Calculated density and volume per atom of crystals that contain silicon

Using VASP 6.6.1 at the PBE level, we obtained the density and volume per atom of 14 crystals that contain silicon, as listed below.

| crystal | structure | density (g/cm³) | volume per atom (Å³) |
|---|---|---|---|
| HfWSi4Sn2O16 | P-4m2 | 6.081 | 11.015 |
| SiSn3O8 | C2/m | 6.250 | 11.341 |
| Co8Si3Ge5 | R3 | 8.049 | 11.848 |
| Ni3PtSi4 | P2_1 | 7.686 | 13.058 |
| CaZrNi6Si4 | P6/mmm | 6.041 | 13.648 |
| CoNi2IrSi8 | P2/m | 5.948 | 13.802 |
| Co2SiSn | Imm2 | 7.383 | 14.880 |
| Ti4Si3Ge | Fmmm | 4.817 | 15.011 |
| SiSb12O20 | I23 | 5.972 | 15.244 |
| Si7C | R3m | 2.416 | 17.920 |
| CaZn2Si2 | Imm2 | 4.086 | 18.452 |
| SiGeO4 | Imm2 | 2.371 | 19.225 |
| Zn2Si2Te3S3 | C2/m | 4.848 | 22.811 |
| SiGe5P8 | Pm | 3.256 | 23.275 |

Among the crystals listed, the highest density is found for Co8Si3Ge5, at 8.049 g/cm³, while SiGeO4 has the lowest, at 2.371 g/cm³. Across the table, volume per atom and density broadly move in opposite directions. Exceptions do occur. Ni3PtSi4 has a larger volume per atom than HfWSi4Sn2O16 (13.058 Å³ against 11.015 Å³), yet its density is higher (7.686 g/cm³ against 6.081 g/cm³). Ni3PtSi4 is denser than HfWSi4Sn2O16 even though its volume per atom is larger. The reason is the mean atomic mass, 60.4 u for Ni3PtSi4 against 40.3 u for HfWSi4Sn2O16, which enters the density directly as mean mass divided by volume per atom. In Zn2Si2Te3S3 and Si7C we find one more exception: Zn2Si2Te3S3 has the larger volume per atom (22.811 Å³ vs. 17.920 Å³), while its density is higher (4.848 g/cm³ vs. 2.416 g/cm³). Although Zn2Si2Te3S3 has the larger volume per atom, it is the denser of the two because its atoms are heavier on average (66.6 u against 26.1 u for Si7C). Density is the mean atomic mass divided by the volume per atom, so the higher mean mass outweighs the larger volume. Co2SiSn and Ti4Si3Ge have nearly the same volume per atom (14.880 Å³ and 15.011 Å³) but clearly different densities (7.383 g/cm³ and 4.817 g/cm³). The 3 crystals that contain cobalt have a mean density of 7.127 g/cm³, compared with 4.893 g/cm³ for the rest.

PBE usually gives volumes slightly larger than measured, and therefore densities slightly too low.